Crystals with the fcc structure and their mean nearest-neighbour distance, longitudinal speed of sound, Poisson's ratio and density of states at the Fermi level

Calculations with PBE in CP2K gave the mean nearest-neighbour distance, longitudinal speed of sound, Poisson's ratio and density of states at the Fermi level of 8 crystals with the fcc structure. The table shows the results.

```
crystal  mean nearest-neighbour distance (Å)  longitudinal speed of sound (km/s)  Poisson's ratio  DOS at the Fermi level (states/eV per atom)
Rh                                    2.7156                                6.22            0.249                                          1.4
Ni                                    2.4877                                6.01            0.292                                          1.6
Ir                                    2.7321                                5.45            0.236                                          1.0
Pd                                    2.7970                                4.48            0.377                                          2.6
Pt                                    2.8075                                4.05            0.380                                          2.1
Ag                                    2.9305                                3.60            0.360                                          0.3
Hf                                    3.1732                                3.54            0.295                                          1.5
Au                                    2.9337                                3.09            0.432                                          0.3
```

In most cases, a larger mean nearest-neighbour distance comes with a lower longitudinal speed of sound. An exception is Rh. Its mean nearest-neighbour distance of 2.7156 Å is larger than the 2.4877 Å of Ni. Its longitudinal speed of sound of 6.22 km/s is higher than the 6.01 km/s of Ni. The smallest mean nearest-neighbour distance belongs to Ni (2.4877 Å). The largest belongs to Hf (3.1732 Å).